### Results on maximum atomic spin moment and maximum gap near the Fermi level for point defects in crystals that contain oxygen

Calculations with HSE06 in VASP have now been completed for 6 point defects in crystals that contain oxygen, and the table presents the resulting maximum atomic spin moment and maximum gap near the Fermi level. Structural relaxation had been carried out in advance with r2SCAN, and the resulting geometries were used as given.

```
crystal  crystal structure                      defect  max. spin moment of an atom (μB)  max. gap near the Fermi level (eV)
Ga4CdO7               C2/c  Ni-doped, cell of 24 atoms                               2.1                                3.10
LiNbO3                 R3c  Rh-doped, cell of 40 atoms                               1.1                                1.49
In2O3                 R-3c  Pd-doped, cell of 30 atoms                               0.7                                1.93
SiO2                rutile                    6.25% Na                               0.3                                6.26
HfO2                Pca2_1                       25% Y                               0.3                                4.88
MgAl2O4             spinel   P-doped, cell of 56 atoms                               0.3                                3.14
```

The largest maximum gap near the Fermi level in the table belongs to SiO2 with 6.25% Na (6.26 eV), the smallest to Rh-doped LiNbO3 (1.49 eV). A larger maximum atomic spin moment is, for the most part, accompanied by a smaller maximum gap near the Fermi level. This does not hold for Ni-doped Ga4CdO7 and Rh-doped LiNbO3. The maximum atomic spin moment is 2.1 μB for Ni-doped Ga4CdO7 and 1.1 μB for Rh-doped LiNbO3, while the maximum gap near the Fermi level is 3.10 eV and 1.49 eV, so the maximum gap near the Fermi level of Ni-doped Ga4CdO7 is larger.